Using PBEsol in FLEUR, we computed the effective hole mass and effective electron mass of 17 crystals that contain silicon. The table summarizes what came out. Keep in mind that the geometries come from an earlier relaxation with PBE. Note for newcomers: the mean atomic mass column comes from the chemical formula, not from the calculations.

\begin{tabular}{lrrrr}
\hline
crystal & structure & hole mass (mₑ) & mean atomic mass (u) & electron mass (mₑ) \\
\hline
MgSiO3 & R3c & 1.8 & 20.1 & 0.420 \\
SnSiO4 & Cmmm & 1.4 & 35.1 & 0.251 \\
Si3SnO8 & Immm & 1.4 & 27.6 & 0.329 \\
SiGeSn2O8 & Immm & 1.4 & 38.8 & 0.204 \\
HfSiC2 & P6\_3mc & 1.4 & 57.6 & 0.499 \\
HfNiSi & half-Heusler & 0.7 & 88.4 & 0.626 \\
SiC & P6\_3mc & 0.6 & 20.0 & 0.351 \\
Si4SnC5 & P3m1 & 0.6 & 29.1 & 0.343 \\
ZnSiN2 & P3m1 & 0.6 & 30.4 & 0.215 \\
TiSiC2 & P6\_3mc & 0.6 & 25.0 & 0.365 \\
Si3PbC4 & P3m1 & 0.6 & 42.4 & 0.341 \\
SiC & zinc blende & 0.5 & 20.0 & 0.292 \\
SiGeC6 & P-4m2 & 0.4 & 21.6 & 0.469 \\
HfPtSi & half-Heusler & 0.4 & 133.9 & 1.032 \\
ZrSiC2 & P6\_3mc & 0.2 & 35.8 & 0.222 \\
Si9Pb & I-4 & 0.2 & 46.0 & 0.261 \\
SiGe & zinc blende & 0.1 & 50.4 & 0.267 \\
\hline
\end{tabular}

No clear trend links effective hole mass to effective electron mass in this set of crystals.